### Calculated mean nearest-neighbour distance and lattice parameter c of crystals with the rutile structure

For 6 crystals with the rutile structure I have computed the mean nearest-neighbour distance and lattice parameter c with r2SCAN+SOC, using the unnamed code. The results are collected in the table below.

| crystal | mean nearest-neighbour distance (Å) | c (Å) |
|---|---|---|
| Si2N | 1.62 | 2.930 |
| Ti2N | 2.07 | 3.022 |
| SnO2 | 2.06 | 3.200 |
| RuO2 | 1.94 | 3.106 |
| IrO2 | 1.96 | 3.162 |
| Mo2N | 2.02 | 2.915 |

I can see no clear relation between mean nearest-neighbour distance and lattice parameter c in this table. The mean nearest-neighbour distance ranges from 1.62 Å for Si2N to 2.07 Å for Ti2N.